Elemental crystals: Fermi velocity, density, density of states near the Fermi level and mean nearest-neighbour distance

In GPAW 26.7.0, with RPBE, the Fermi velocity, density, density of states near the Fermi level and mean nearest-neighbour distance were calculated for 9 elemental crystals, and the table reports the results.

```json
[
  {"crystal": "V (bcc)", "mean Fermi velocity (×10⁵ m/s)": 3.8, "density (g/cm³)": 6.09, "DOS within 0.2 eV of the Fermi level (states/eV per atom)": 1.851, "mean nearest-neighbour distance (Å)": 2.623},
  {"crystal": "In (I4/mmm)", "mean Fermi velocity (×10⁵ m/s)": 14.0, "density (g/cm³)": 6.73, "DOS within 0.2 eV of the Fermi level (states/eV per atom)": 0.480, "mean nearest-neighbour distance (Å)": 3.395},
  {"crystal": "Sb (bcc)", "mean Fermi velocity (×10⁵ m/s)": 13.8, "density (g/cm³)": 7.31, "DOS within 0.2 eV of the Fermi level (states/eV per atom)": 0.648, "mean nearest-neighbour distance (Å)": 3.300},
  {"crystal": "Cd (hcp)", "mean Fermi velocity (×10⁵ m/s)": 11.8, "density (g/cm³)": 7.82, "DOS within 0.2 eV of the Fermi level (states/eV per atom)": 0.291, "mean nearest-neighbour distance (Å)": 3.075},
  {"crystal": "Ni (bcc)", "mean Fermi velocity (×10⁵ m/s)": 2.7, "density (g/cm³)": 8.64, "DOS within 0.2 eV of the Fermi level (states/eV per atom)": 1.653, "mean nearest-neighbour distance (Å)": 2.447},
  {"crystal": "Co (fcc)", "mean Fermi velocity (×10⁵ m/s)": 3.7, "density (g/cm³)": 8.67, "DOS within 0.2 eV of the Fermi level (states/eV per atom)": 1.192, "mean nearest-neighbour distance (Å)": 2.518},
  {"crystal": "Ru (bcc)", "mean Fermi velocity (×10⁵ m/s)": 3.5, "density (g/cm³)": 11.64, "DOS within 0.2 eV of the Fermi level (states/eV per atom)": 2.078, "mean nearest-neighbour distance (Å)": 2.655},
  {"crystal": "Ru (fcc)", "mean Fermi velocity (×10⁵ m/s)": 6.6, "density (g/cm³)": 11.99, "DOS within 0.2 eV of the Fermi level (states/eV per atom)": 1.136, "mean nearest-neighbour distance (Å)": 2.705},
  {"crystal": "Ta (P6/mmm)", "mean Fermi velocity (×10⁵ m/s)": 4.3, "density (g/cm³)": 15.81, "DOS within 0.2 eV of the Fermi level (states/eV per atom)": 1.109, "mean nearest-neighbour distance (Å)": 2.750}
]
```

- Where the Fermi velocity is higher, the density of states near the Fermi level is usually lower.
- The tendency does not hold for V and Ni. Of the two, V has the higher Fermi velocity (3.8 ×10⁵ m/s against 2.7 ×10⁵ m/s), while its density of states near the Fermi level is higher: 1.851 states/eV per atom against 1.653 states/eV per atom.
- Of all entries, Ru (bcc) shows the highest density of states near the Fermi level and Cd the lowest, with 2.078 states/eV per atom and 0.291 states/eV per atom respectively.

Densities here may be slightly too low, since RPBE usually gives volumes slightly larger than measured.